# The mean nearest-neighbour distance, density and formation energy of crystals of two elements from calculation

The calculations used PET-MAD-S 1.6 as implemented in UPET. They were carried out for 9 crystals of two elements. The table gives the resulting mean nearest-neighbour distance, density and formation energy. The column of mean atomic mass was not calculated. It is derived from each formula.

```
crystal	mean nearest-neighbour distance (Å)	density (g/cm³)	mean atomic mass (u)	formation energy (eV/atom)
CuIr (WC type)	2.631	16.10	127.9	0.087
Ge5Pb3 (C222)	2.754	8.48	123.1	0.303
InGe (NiAs type)	2.889	6.47	93.7	0.264
In2Se3 (Imm2)	2.569	5.18	93.3	-0.681
ZrSe2 (P2_1/c)	2.657	5.72	83.1	-1.480
Si7Sn9 (Pm)	2.538	4.65	79.1	0.181
Al2Mo3 (P4/mbm)	2.509	7.47	68.4	0.008
Ti3Sb (Pm-3n)	2.677	6.27	66.3	-0.455
ScP (P6_3/mmc)	2.666	3.28	38.0	-1.651
```

The highest density in the table belongs to CuIr, with 16.10 g/cm³. The lowest belongs to ScP, with 3.28 g/cm³. Where the mean atomic mass is higher, the density is mostly higher too. An exception appears with In2Se3 and Al2Mo3. With 93.3 u, In2Se3 has the higher mean atomic mass, while Al2Mo3 has 68.4 u. The density of In2Se3, 5.18 g/cm³, is lower than the 7.47 g/cm³ of Al2Mo3. The heavier atoms of In2Se3 would raise its density. Their larger volume lowers it more. The volumes per atom are 29.915 Å³ for In2Se3 and 15.192 Å³ for Al2Mo3. This accounts for In2Se3 being the less dense crystal.